Crystals of space group P2/m: computed band gap and effective hole mass

For 9 crystals of space group P2/m, the band gap and effective hole mass were calculated with PBE using FLEUR MaX-R8.1. The values are given below. Structural relaxation was done separately with PBEsol, and the relaxed structures were used as input. The column with the mean atomic mass is derived from the formula, not from the calculated results.

```json
[
  {"crystal": "CaBrCl", "band gap (eV)": 4.826, "hole mass (mₑ)": 2.123, "mean atomic mass (u)": 51.81},
  {"crystal": "Sc3Ga2InN6", "band gap (eV)": 1.244, "hole mass (mₑ)": 0.600, "mean atomic mass (u)": 39.43},
  {"crystal": "SiGeSn2O8", "band gap (eV)": 1.505, "hole mass (mₑ)": 1.349, "mean atomic mass (u)": 38.84},
  {"crystal": "CaSc2Te2Se2", "band gap (eV)": 0.403, "hole mass (mₑ)": 0.244, "mean atomic mass (u)": 77.59},
  {"crystal": "CaYScTe2Se2", "band gap (eV)": 0.540, "hole mass (mₑ)": 0.275, "mean atomic mass (u)": 83.87},
  {"crystal": "Y2ScGaN4", "band gap (eV)": 0.512, "hole mass (mₑ)": 0.349, "mean atomic mass (u)": 43.56},
  {"crystal": "Y6ScInN8", "band gap (eV)": 0.479, "hole mass (mₑ)": 0.436, "mean atomic mass (u)": 50.33},
  {"crystal": "YScAl2N4", "band gap (eV)": 0.646, "hole mass (mₑ)": 0.468, "mean atomic mass (u)": 30.48},
  {"crystal": "Y2ScInN4", "band gap (eV)": 0.788, "hole mass (mₑ)": 0.417, "mean atomic mass (u)": 49.20}
]
```

Band gap and effective hole mass follow each other loosely: the crystals with a larger band gap are mostly those with a larger effective hole mass. A counterexample is given by CaYScTe2Se2 and Y6ScInN8. Although CaYScTe2Se2 has the larger band gap (0.540 eV against 0.479 eV), a smaller effective hole mass is obtained for it (0.275 mₑ against 0.436 mₑ).